### Outward shift of the neighbours and maximum atomic spin moment of point defects in crystals that contain arsenic

For 9 point defects in crystals that contain arsenic, the table gives the outward shift of the neighbours and maximum atomic spin moment as calculated with PBE in the unnamed plane-wave code.

| crystal | crystal structure | defect | mean outward shift of neighbours (Å) | max. spin moment of an atom (μB) |
|---|---|---|---|---|
| GaIn4As5 | Imm2 | As-on-In antisite (site 2 of 2), cell of 30 atoms | -0.03 | 0.0 |
| K4ZnAs2 | R-3m | K vacancy (9-fold site), cell of 27 atoms | -0.07 | 0.1 |
| CuAsH2O4 | Pna2_1 | H vacancy (site 2 of 2), cell of 31 atoms | 0.03 | 0.2 |
| K2GeAs2 | Ibam | As vacancy, cell of 29 atoms | -0.12 | 0.1 |
| CoAs | Pnma | Co-on-As antisite, cell of 32 atoms | 0.06 | 1.9 |
| Al5AsP4 | R3m | Al vacancy (site 3 of 5), cell of 69 atoms | 0.02 | 0.3 |
| CeZnAgAs2 | P3m1 | Ce vacancy, cell of 29 atoms | -0.02 | 0.7 |
| Ca3VAs2C | P-6m2 | As-on-C antisite, cell of 28 atoms | 0.51 | 1.3 |
| Al5As3P2 | R3m | Al-on-P antisite (site 2 of 2), cell of 70 atoms | 0.17 | 0.2 |

Maximum atomic spin moment and outward shift of the neighbours mostly rise together: a larger maximum atomic spin moment usually means a larger outward shift of the neighbours. One exception is the Ce vacancy in CeZnAgAs2 compared with the Al-on-P antisite in Al5As3P2: a larger maximum atomic spin moment (0.7 μB against 0.2 μB), but a smaller outward shift of the neighbours (-0.02 Å against 0.17 Å). The maximum atomic spin moment ranges from 0.0 μB for the As-on-In antisite in GaIn4As5 to 1.9 μB for the Co-on-As antisite in CoAs.